# Shear modulus, density and volume per atom for a set of crystals of space group Pm-3m that contain sulfur

The table lists shear modulus, density and volume per atom for 18 crystals of space group Pm-3m that contain sulfur. All values were calculated with PBEsol in VASP.

```
crystal  shear modulus (GPa)  density (g/cm³)  volume per atom (Å³)
Ba3SrS4                 27.5             4.26                 30.60
Sr3CaS4                 36.0             3.48                 25.71
Ca4TeS3                 35.6             3.21                 24.83
Ca4Se3S                 36.2             3.62                 24.64
Ba4SO3                  33.6             5.44                 24.01
SrCa3S4                 39.4             2.96                 23.58
La3YS4                  44.5             5.60                 23.50
La3LuS4                 43.4             6.45                 23.18
Ca4SeS3                 39.8             3.01                 23.17
CdSn3S4                 28.3             5.47                 22.64
ZnSn3S4                 28.5             5.23                 21.83
Hg3PbS4                 26.0             9.00                 21.61
Ca3ZnS4                 39.9             3.10                 21.01
Cd4S3O                  39.2             6.40                 18.22
Pt4Se3S                 34.0            12.70                 17.16
Sc3MnS4                 54.9             3.91                 16.87
Cd4SO3                  46.1             7.44                 14.78
Li8S3O                  30.2             1.75                 13.27
```

In these data, the shear modulus does not follow the volume per atom in any clear way. Consider Pt4Se3S and Sc3MnS4. Their volume per atom is almost equal, at 17.16 Å³ and 16.87 Å³. Their shear modulus is not, at 34.0 GPa and 54.9 GPa. The highest shear modulus belongs to Sc3MnS4. The lowest belongs to Hg3PbS4.